Density and mean nearest-neighbour distance of crystals of space group P3m1

Below are 13 crystals of space group P3m1. The columns give their density and mean nearest-neighbour distance. These values come from PET-OMat-S calculations in UPET. Mean atomic mass is taken from the formula. It is not part of the computed results.

```json
[
  {"crystal": "AlBN2", "density (g/cm³)": 3.268, "mean atomic mass (u)": 16.45, "mean nearest-neighbour distance (Å)": 1.6492},
  {"crystal": "SiC3", "density (g/cm³)": 3.246, "mean atomic mass (u)": 16.03, "mean nearest-neighbour distance (Å)": 1.6525},
  {"crystal": "Ga2B2PN3", "density (g/cm³)": 4.672, "mean atomic mass (u)": 29.26, "mean nearest-neighbour distance (Å)": 1.7250},
  {"crystal": "YAl3B2N6", "density (g/cm³)": 3.737, "mean atomic mass (u)": 22.96, "mean nearest-neighbour distance (Å)": 1.7674},
  {"crystal": "TiSi4C5", "density (g/cm³)": 3.308, "mean atomic mass (u)": 22.03, "mean nearest-neighbour distance (Å)": 1.9114},
  {"crystal": "SrGaSiH", "density (g/cm³)": 4.085, "mean atomic mass (u)": 46.61, "mean nearest-neighbour distance (Å)": 2.1228},
  {"crystal": "In2PN", "density (g/cm³)": 5.421, "mean atomic mass (u)": 68.66, "mean nearest-neighbour distance (Å)": 2.2991},
  {"crystal": "Hf8Al2C3N3", "density (g/cm³)": 11.380, "mean atomic mass (u)": 97.50, "mean nearest-neighbour distance (Å)": 2.3561},
  {"crystal": "MgCd2S3", "density (g/cm³)": 3.805, "mean atomic mass (u)": 57.55, "mean nearest-neighbour distance (Å)": 2.5173},
  {"crystal": "AlCu", "density (g/cm³)": 5.485, "mean atomic mass (u)": 45.26, "mean nearest-neighbour distance (Å)": 2.5751},
  {"crystal": "ZnInNiSb", "density (g/cm³)": 7.575, "mean atomic mass (u)": 90.16, "mean nearest-neighbour distance (Å)": 2.5915},
  {"crystal": "GaIn2BBi4", "density (g/cm³)": 7.063, "mean atomic mass (u)": 143.26, "mean nearest-neighbour distance (Å)": 2.7189},
  {"crystal": "MgCd5Te3Se3", "density (g/cm³)": 5.122, "mean atomic mass (u)": 100.51, "mean nearest-neighbour distance (Å)": 2.7284}
]
```

The mean nearest-neighbour distance mostly grows with the mean atomic mass. A few crystals may break this pattern. An exception: In2PN has a mean atomic mass of 68.66 u, above the 45.26 u of AlCu. Its mean nearest-neighbour distance, 2.2991 Å, is smaller than the 2.5751 Å of AlCu. Calculations of this kind do not show whether all of these crystals can be made. Some exist only on paper.